The table below lists the mean nearest-neighbour distance and surface energy of 12 films with (110) faces, all calculated with MEAM in LAMMPS.

| crystal | crystal structure | film | mean nearest-neighbour distance (Å) | surface energy (J/m²) |
|---|---|---|---|---|
| Li(110) | fcc | 9.2 Å | 3.02 | 0.4 |
| MnNi(110) | P4/mmm | 10.4 Å | 2.45 | 1.2 |
| Al3CoNi2(110) | P4/mmm | 6.0 Å | 2.43 | 1.5 |
| CuPd(110) | CsCl type | 6.3 Å | 2.51 | 1.5 |
| MnCoNi2(110) | Pmmm | 4.1 Å | 2.44 | 1.6 |
| Pd(110) | fcc | 9.7 Å | 2.67 | 1.7 |
| MnFeNi2(110) | Pmmm | 6.3 Å | 2.50 | 1.7 |
| AlCo(110) | CsCl type | 18.1 Å | 2.44 | 1.8 |
| Ti3Pd5(110) | P4/mmm | 9.3 Å | 2.66 | 2.0 |
| TiCo(110) | CsCl type | 8.3 Å | 2.50 | 2.7 |
| FePt(110) | P4/mmm | 7.6 Å | 2.59 | 2.8 |
| Mo(110) | bcc | 15.7 Å | 2.73 | 2.8 |

We looked for a link between the mean nearest-neighbour distance and the surface energy, but in this table there is no clear one. The mean nearest-neighbour distance is almost the same for CuPd(110) (2.51 Å) and TiCo(110) (2.50 Å), while the surface energy differs clearly: 1.5 J/m² against 2.7 J/m². Looking at the mean nearest-neighbour distance, the two ends are Li(110) (3.02 Å) and Al3CoNi2(110) (2.43 Å).